### Table of distance to the site's neighbours and change in volume per atom for point defects in crystals that contain indium

Values of distance to the site's neighbours and change in volume per atom are given for 13 point defects in crystals that contain indium. All were calculated with GFN1-xTB in tblite.

<table>
<tr><th>crystal</th><th>crystal structure</th><th>defect</th><th>mean distance to neighbours (Å)</th><th>change in volume (%)</th></tr>
<tr><td>In4SbAs3</td><td>P-43m</td><td>Te-doped, cell of 32 atoms</td><td>2.854</td><td>0.896</td></tr>
<tr><td>In5As3P2</td><td>R3m</td><td>Se-doped, cell of 30 atoms</td><td>2.695</td><td>1.484</td></tr>
<tr><td>In4AsP3</td><td>P-43m</td><td>Se-doped, cell of 32 atoms</td><td>2.685</td><td>1.010</td></tr>
<tr><td>In6As5P</td><td>P3m1</td><td>Se-doped, cell of 48 atoms</td><td>2.683</td><td>0.751</td></tr>
<tr><td>In5AsP4</td><td>I-4m2</td><td>20% Cd</td><td>2.678</td><td>1.482</td></tr>
<tr><td>GaIn3P4</td><td>R3m</td><td>Pb-doped, cell of 32 atoms</td><td>2.625</td><td>1.283</td></tr>
<tr><td>InAs</td><td>zinc blende</td><td>Sn-doped, cell of 32 atoms</td><td>2.583</td><td>-0.104</td></tr>
<tr><td>AlGa2InAs4</td><td>P-4m2</td><td>Ge-doped, cell of 32 atoms</td><td>2.560</td><td>0.099</td></tr>
<tr><td>InP</td><td>zinc blende</td><td>12.5% Sn</td><td>2.557</td><td>-0.730</td></tr>
<tr><td>Al7InAs2P6</td><td>C2</td><td>Ge-doped, cell of 32 atoms</td><td>2.556</td><td>0.321</td></tr>
<tr><td>Ga5In2P7</td><td>R3m</td><td>6.67% Zn</td><td>2.514</td><td>0.686</td></tr>
<tr><td>AlInAsP</td><td>P3m1</td><td>Si-doped, cell of 36 atoms</td><td>2.338</td><td>0.095</td></tr>
<tr><td>Al3Ga2InAs6</td><td>P3m1</td><td>16.7% C</td><td>2.213</td><td>-8.467</td></tr>
</table>

The table shows a tendency for the change in volume per atom to be larger in crystals whose distance to the site's neighbours is larger. An exception is Sn-doped InAs: its distance to the site's neighbours is larger than that of Ga5In2P7 with 6.67% Zn (2.583 Å against 2.514 Å), but its change in volume per atom is smaller (-0.104 % against 0.686 %). A further exception is Te-doped In4SbAs3: its distance to the site's neighbours is larger than that of In5AsP4 with 20% Cd (2.854 Å against 2.678 Å), yet its change in volume per atom is smaller (0.896 % against 1.482 %).